**Computed effective electron mass, layer spacing and energy above the bulk of sheets that contain chlorine**

The effective electron mass, layer spacing and energy above the bulk of 7 sheets that contain chlorine, calculated at the PBE+D3(BJ) level with GPAW, are listed in the table.

| crystal | form | electron mass (mₑ) | layer spacing (Å) | energy above the bulk (J/m²) |
|---|---|---|---|---|
| BiTeCl | 2 layers | 0.2 | 6.30 | 0.348 |
| Ga2Te2ICl | 4 layers | 0.3 | 7.58 | 0.239 |
| CdCl2 | 4 layers | 0.4 | 5.87 | 0.198 |
| CuTe2Cl | 2 layers | 2.7 | 5.30 | 0.456 |
| MgCl2 | 3 layers | 0.4 | 5.87 | 0.203 |
| AlCl3 | 3 layers | 1.2 | 5.88 | 0.187 |
| GaTeCl | 2 layers | 0.3 | 7.20 | 0.269 |

With 0.456 J/m², the energy above the bulk of CuTe2Cl is the highest in the set. The lowest energy above the bulk, 0.187 J/m², is calculated for AlCl3. A clear connection between effective electron mass and energy above the bulk cannot be established from these data. A mean energy above the bulk of 0.328 J/m² is found for the 4 crystals that contain tellurium, and of 0.196 J/m² for the others.